For 6 crystals of space group P3m1, UPET calculations at the PET-MAD-S 1.6 level give the volume per atom and density shown below. The mean atomic mass is derived from the formula alone.

| crystal | volume per atom (Å³) | density (g/cm³) | mean atomic mass (u) |
|---|---|---|---|
| MgZnO2 | 11.789 | 4.285 | 30.4 |
| AgPt | 16.177 | 15.549 | 151.5 |
| ZnCuS2 | 18.464 | 4.340 | 48.3 |
| InPd | 19.344 | 9.496 | 110.6 |
| CuAgAu4Sn6 | 22.271 | 10.386 | 139.3 |
| HgSiBi2 | 34.896 | 7.692 | 161.7 |

By and large, the crystals with the larger volume per atom are also those with the higher mean atomic mass. InPd and AgPt break the pattern. The volume per atom of InPd is larger (19.344 Å³ against 16.177 Å³), but its mean atomic mass is lower (110.6 u against 151.5 u). The volume per atom is largest for HgSiBi2, at 34.896 Å³, and smallest for MgZnO2, at 11.789 Å³.